Crystals of space group R3m: calculated minimum direct gaps

In the table below are the minimum direct gaps of 8 crystals of space group R3m. These values were not taken from elsewhere but calculated by us with LDA in CP2K. Before these calculations, the crystal structures had been relaxed with PBEsol. No calculation stands behind the mean atomic mass, which we obtained from the formula of each crystal.

| crystal | mean atomic mass (u) | minimum direct gap (eV) |
|---|---|---|
| Si7SnC8 | 25.71 | 1.86 |
| Ca2Zn3O5 | 35.63 | 1.23 |
| Y5Ga2N7 | 48.72 | 1.18 |
| Al4GaAs5 | 55.23 | 1.15 |
| Y2Sc2InN5 | 45.26 | 1.10 |
| MgCdSeS | 61.94 | 1.09 |
| NaBiTe2 | 121.79 | 1.06 |
| Ti2AlNi2Sb | 60.31 | 0.51 |

On the whole, crystals with a higher mean atomic mass tend to have a smaller minimum direct gap, although the trend is not without exceptions. This tendency does not hold everywhere. Y5Ga2N7 has a higher mean atomic mass than Y2Sc2InN5 (48.72 u against 45.26 u), yet its minimum direct gap of 1.18 eV is larger than the 1.10 eV of Y2Sc2InN5.